The table lists band gap, density and formation energy for 16 crystals that contain aluminium, calculated with HSE06 in VASP. Mean atomic masses are listed for reference. They follow from the formula alone.

```
crystal               band gap (eV)  density (g/cm³)  mean atomic mass (u)  formation energy (eV/atom)
AlAgTe2 (P-4m2)                1.45              5.3                    98                      -0.469
AlGaO3 (R3c)                   5.89              5.3                    29                      -2.573
Al2Cu (antifluorite)           0.00              4.1                    39                      -0.166
Li2AlGaTe4 (Pc)                2.61              4.3                    78                      -0.805
Mg2AlGa3O8 (R-3m)              5.36              4.8                    29                      -2.483
AlAgHg2Te4 (I-42m)             0.95              6.6                   131                      -0.389
Al5InAs6 (P3m1)                1.81              4.1                    58                      -0.574
AlBiO3 (Cm)                    3.31              7.9                    57                      -2.141
AlGa3Te2S4 (Cm)                3.02              3.9                    62                      -0.757
AlAgS2 (I-42d)                 3.18              3.9                    50                      -0.893
Sc2AlGa4InAs8 (Pm)             1.20              4.6                    69                      -0.570
NaMg2AlSe4 (I-42m)             3.56              3.3                    52                      -1.290
AlAgHg2S4 (I-42m)              1.60              5.8                    83                      -0.548
AlTlSe2 (I4/mcm)               1.10              6.0                    97                      -0.859
AlIn3Ag4Se8 (C2)               1.26              5.4                    90                      -0.608
Al4CSN2 (I-42m)                1.82              3.0                    23                      -0.966
```

In most pairs, the crystal with the higher formation energy has the smaller band gap. Al5InAs6 and AlTlSe2 go against this. The formation energy is -0.574 eV/atom for Al5InAs6 and -0.859 eV/atom for AlTlSe2, while the band gap is 1.81 eV for Al5InAs6 and 1.10 eV for AlTlSe2, so Al5InAs6 has the larger band gap despite its higher formation energy. For the 3 crystals that contain oxygen, the mean band gap is 4.85 eV. For all other crystals it is 1.81 eV.